Ran 9 films that contain silicon in VASP with r2SCAN. The table lists the resulting ionisation energy, minimum direct gap and electron affinity. Crystal structures: relaxed with PBEsol first. The values here were calculated on those.

```
crystal,crystal structure,film,ionisation energy (eV),minimum direct gap (eV),electron affinity (eV)
Si2N2O(010),Cmc2_1,8.3 Å,6.813,3.63,3.284
Si3Sn(100),Pmma,"4.0 Å, H-capped",5.212,2.12,3.088
SnGeSiC(11-20),P3m1,3.7 Å,4.957,0.91,4.063
Si2GeSnC2(010),Cm,6.9 Å,4.938,0.61,4.561
Si4C(100),I-4m2,3.5 Å,4.590,0.44,4.396
Si2Sn(010),Imm2,"18.4 Å, H-capped",4.553,0.69,3.877
SiGeSn(100),C2/m,"18.6 Å, H-capped",4.468,0.79,3.960
TiSiC2(11-20),P3m1,8.1 Å,4.443,1.26,3.244
La2Si3N4O3(100),P-42_1m,7.8 Å,3.956,2.13,1.862
```

The minimum direct gap of Si2N2O(010) is the largest here, 3.63 eV. That of Si4C(100) is the smallest, 0.44 eV. As minimum direct gap goes up, electron affinity mostly goes down. A few rows do not fit. Si2N2O(010) and Si3Sn(100) go against this. Minimum direct gap: 3.63 eV for Si2N2O(010), 2.12 eV for Si3Sn(100). Electron affinity: 3.284 eV for Si2N2O(010), 3.088 eV for Si3Sn(100). So Si2N2O(010) has the larger minimum direct gap but the larger electron affinity. A further exception is SnGeSiC(11-20) versus Si2Sn(010). SnGeSiC(11-20) has minimum direct gap 0.91 eV and electron affinity 4.063 eV. Si2Sn(010) has minimum direct gap 0.69 eV and electron affinity 3.877 eV. The larger minimum direct gap goes with the larger electron affinity here too. The 4 crystals that contain carbon average 0.81 eV in minimum direct gap. The others average 1.87 eV. Si3Sn(100) and La2Si3N4O3(100) have nearly the same minimum direct gap (2.12 eV and 2.13 eV). Their electron affinities differ clearly: 3.088 eV and 1.862 eV.